### Computed minimum direct gaps for crystals of space group P4/nmm

This table gives calculated values, not measured ones: the minimum direct gaps of 8 crystals of space group P4/nmm, obtained with PBE0@PBE in GPAW. The crystal structures come from a prior relaxation with PBE+D3(BJ). The mean atomic mass column derives from the formula of each crystal, not from the calculations.

```
crystal,minimum direct gap (eV),mean atomic mass (u)
LiHO,6.934,8.0
NaHS,5.136,18.7
BaSnF4,5.236,55.3
YIO,5.487,77.3
BiClO,4.810,86.8
SnPbO2,3.043,89.5
BiBrO,3.987,101.6
BiIO,3.245,117.3
```

The largest minimum direct gap belongs to LiHO (6.934 eV), the smallest to SnPbO2 (3.043 eV). A higher mean atomic mass tends to go with a smaller minimum direct gap in this table.

Counter to this tendency, the minimum direct gap of YIO (5.487 eV) is larger than that of NaHS (5.136 eV), even though the mean atomic mass of YIO is higher (77.3 u vs 18.7 u). Replacing one element by the next heavier one in its group lowers the minimum direct gap at each step: BiClO 4.810 eV, BiBrO 3.987 eV, BiIO 3.245 eV.